For 12 films with (001) faces that contain oxygen, the surface energy and band gap were calculated with PBE, using the unnamed code. The results are collected in the following table.

| crystal | crystal structure | film | surface energy (J/m²) | band gap (eV) |
|---|---|---|---|---|
| SiO2(001) | rutile | 12.1 Å | 2.562 | 2.45 |
| Mg2ZnO3(001) | Immm | 13.6 Å | 1.988 | 1.44 |
| GaInO3(001) | C2/m | 11.9 Å | 1.262 | 0.51 |
| Mg4Zn3O7(001) | C2/m | 13.4 Å | 1.152 | 1.66 |
| SrRuO3(001) | Pnma | 8.4 Å | 1.029 | 0.00 |
| MgO(001) | rock salt | 17.0 Å | 0.885 | 3.63 |
| FeSiO3(001) | C2/c | 5.0 Å | 0.843 | 0.48 |
| ZnSnO3(001) | C2/m | 7.6 Å | 0.767 | 1.70 |
| TiO2(001) | Pnma | 18.1 Å | 0.733 | 2.50 |
| VO2(001) | C2/m | 18.5 Å | 0.359 | 0.00 |
| WPbO4(001) | I4_1/a | 9.2 Å | 0.257 | 3.33 |
| RbBiO2(001) | C2/c | 10.1 Å | 0.246 | 2.19 |

Between the surface energy and the band gap, no clear relation could be made out for these crystals.